Below are 16 crystals that contain gallium. For each one, the table shows the shear modulus, elastic constant C44 and elastic constant C12 that come out of our SevenNet-0+D3(BJ) calculations in SevenNet 0.13.0.

| crystal | structure | shear modulus (GPa) | C44 (GPa) | C12 (GPa) |
|---|---|---|---|---|
| GaAlAs2 | R3m | 30.4 | 26.9 | 50 |
| Ga2TeSe | P-6m2 | 11.9 | 7.0 | 27 |
| ZnGa2SiAs4 | I-42m | 22.1 | 28.2 | 56 |
| ScAl2GaO6 | R3 | 100.9 | 98.9 | 166 |
| Ga2CdO4 | spinel | 48.0 | 78.2 | 154 |
| GaN | wurtzite | 87.2 | 76.2 | 146 |
| Ga8Se5S3 | P3m1 | 13.7 | 6.3 | 29 |
| GaInSe2 | P-6m2 | 14.2 | 8.1 | 31 |
| AlGa2InSbAs3 | R3m | 18.4 | 14.6 | 39 |
| Ga3InS4 | P3m1 | 14.1 | 6.5 | 36 |
| AlGaIn2S6 | P-6m2 | 18.3 | 32.0 | 77 |
| BaLiGaF6 | P-31c | 20.6 | 31.0 | 33 |
| GaIn4P5 | R3m | 26.1 | 23.9 | 48 |
| Ga2SeS | P-6m2 | 13.4 | 5.8 | 29 |
| AlGa4As4P | R3m | 28.6 | 25.7 | 50 |
| ScAl2GaN4 | P-42m | 72.5 | 104.7 | 155 |

The shear modulus runs from 11.9 GPa for Ga2TeSe up to 100.9 GPa for ScAl2GaO6. When the shear modulus goes up, the elastic constant C12 mostly goes up with it. One exception shows up with GaIn4P5 and AlGaIn2S6: GaIn4P5 has the higher shear modulus (26.1 GPa against 18.3 GPa), and still its elastic constant C12 is lower, 48 GPa against 77 GPa. We get a mean shear modulus of 13.3 GPa for the 4 crystals that contain selenium and 40.6 GPa for all the others.